Effective electron mass, minimum direct gap and formation energy of crystals that contain cadmium

For 12 crystals that contain cadmium, effective electron mass, minimum direct gap and formation energy were calculated with PBEsol, using CP2K. The results are tabulated below. The mean atomic mass column comes from the chemical formula, not from the calculations.

```
crystal,structure,electron mass (mₑ),mean atomic mass (u),minimum direct gap (eV),formation energy (eV/atom)
CdAgAuSiS4,I-4,0.111,71.7,0.5,-0.40
CdPbSe2,P3m1,0.322,119.4,1.5,-0.41
Cd2Pb3Te2S3,R3m,0.199,119.8,0.8,-0.44
Cd5TeSe4,I-4m2,0.037,100.6,0.3,-0.49
Cd5Se2S3,R3m,0.074,81.6,0.5,-0.63
CdTeO4,Pmn2_1,0.237,50.7,1.0,-0.74
Ba2CdHgTe4,Pmn2_1,0.165,137.3,0.9,-1.04
Cd2Sb2O7,C2/m,0.224,52.8,1.0,-1.05
RbCdBr3,cubic perovskite,0.134,87.5,1.1,-1.38
KYCd2Cl8,Cm,0.508,53.0,3.1,-1.58
Cd2P2O7,C2/m,0.388,36.3,3.4,-1.92
CsCdF3,cubic perovskite,0.390,60.5,4.2,-2.44
```

KYCd2Cl8 has the largest effective electron mass, 0.508 mₑ. Cd5TeSe4 has the smallest, 0.037 mₑ. The table shows a tendency for effective electron mass to follow minimum direct gap. Crystals with a larger minimum direct gap mostly have a larger effective electron mass. The tendency does not hold for RbCdBr3 and Cd2Pb3Te2S3. Despite a larger minimum direct gap (1.1 eV against 0.8 eV), RbCdBr3 has a smaller effective electron mass, 0.134 mₑ against 0.199 mₑ. For the 3 crystals that contain sulfur, the mean effective electron mass comes to 0.128 mₑ. The other crystals give 0.267 mₑ. Whether all of these crystals can be made is not settled by calculations of this kind. Some are known only on paper.